**Calculated substitution energy and density of states near the Fermi level for cobalt-doped crystals**

Below are 10 cobalt-doped crystals. For each, the table gives substitution energy and density of states near the Fermi level, calculated with PBEsol in SIESTA.

| crystal | crystal structure | defect | substitution energy (eV) | DOS within 0.4 eV of the Fermi level (states/eV per atom) |
|---|---|---|---|---|
| Al4CuRu | I422 | Co-doped, cell of 24 atoms | 0.16 | 0.5 |
| FeNiAs4 | R-3m | Co-doped, cell of 24 atoms | −0.35 | 0.6 |
| NiPtSi | Imm2 | Co-doped, +3% biaxial strain in the (110) plane, cell of 24 atoms | 0.11 | 0.4 |
| LiGa2Pd | Heusler | Co-doped, cell of 32 atoms | 0.89 | 0.3 |
| CrWSi4 | C2/m | Co-doped, cell of 36 atoms | 1.05 | 0.2 |
| CaFe2As2 | I4/mmm | Co-doped, cell of 25 atoms | −0.25 | 0.6 |
| LaFeSi | P4/nmm | Co-doped, cell of 24 atoms | −0.43 | 0.8 |
| Ni8Si3Ge | Pm | Co-doped, cell of 24 atoms | 0.08 | 0.4 |
| MnAl6 | Cmcm | Co-doped, cell of 28 atoms | −0.34 | 0.3 |
| CuSe2 | Pa-3 | Co-doped, cell of 24 atoms | −0.81 | 0.5 |

Density of states near the Fermi level and substitution energy tend to move in opposite directions. Where the density of states near the Fermi level is higher, the substitution energy is mostly lower. One exception is Co-doped Al4CuRu compared with Co-doped MnAl6. The density of states near the Fermi level of Co-doped Al4CuRu is higher (0.5 states/eV per atom against 0.3 states/eV per atom). Its substitution energy, 0.16 eV, is still higher than the −0.34 eV of Co-doped MnAl6. This is not the only exception. Co-doped FeNiAs4 has a higher density of states near the Fermi level than Co-doped CuSe2, at 0.6 states/eV per atom against 0.5 states/eV per atom. But the substitution energy of Co-doped FeNiAs4 is higher than that of Co-doped CuSe2: −0.35 eV compared with −0.81 eV. A mean substitution energy of −0.34 eV holds for the 3 crystals that contain iron. The remaining crystals average 0.16 eV. The highest substitution energy belongs to Co-doped CrWSi4 (1.05 eV). The lowest substitution energy belongs to Co-doped CuSe2 (−0.81 eV).

Two points about the defects. They are neutral, and their energies assume atoms are exchanged with the pure elements.